## Crystals that contain bismuth compared by density and mean nearest-neighbour distance

For 7 crystals that contain bismuth we have calculated the density and mean nearest-neighbour distance with PBEsol, using the unnamed code, and the results are collected in the following table. Only the mean atomic mass stands apart from the calculated values, because it is determined by the formula.

| crystal | mean atomic mass (u) | density (g/cm³) | mean nearest-neighbour distance (Å) |
|---|---|---|---|
| Au3Bi (Fm-3m) | 199.97 | 16.631 | 2.9601 |
| V2Fe2BiAs (P-4m2) | 82.91 | 9.147 | 2.4289 |
| MnBiO3 (R3) | 62.38 | 8.723 | 2.0089 |
| LaMnBiAs (I4/mmm) | 119.44 | 8.497 | 2.8133 |
| AgBiSe2 (R-3m) | 118.70 | 8.294 | 2.8434 |
| InGeBiSe4 (I-4m2) | 101.76 | 6.552 | 2.7002 |
| CsBiF4 (R-3m) | 69.65 | 5.914 | 2.4207 |

On the whole, crystals with a larger mean nearest-neighbour distance also tend to have a higher mean atomic mass, although the trend is not without exceptions. Looking closely, AgBiSe2 and LaMnBiAs do not fit the pattern. The mean nearest-neighbour distance is 2.8434 Å for AgBiSe2 and 2.8133 Å for LaMnBiAs, while the mean atomic mass is 118.70 u for AgBiSe2 and 119.44 u for LaMnBiAs, so the mean atomic mass of AgBiSe2 is lower. The mean nearest-neighbour distance is largest for Au3Bi, where it reaches 2.9601 Å, and smallest for MnBiO3, where it comes to 2.0089 Å.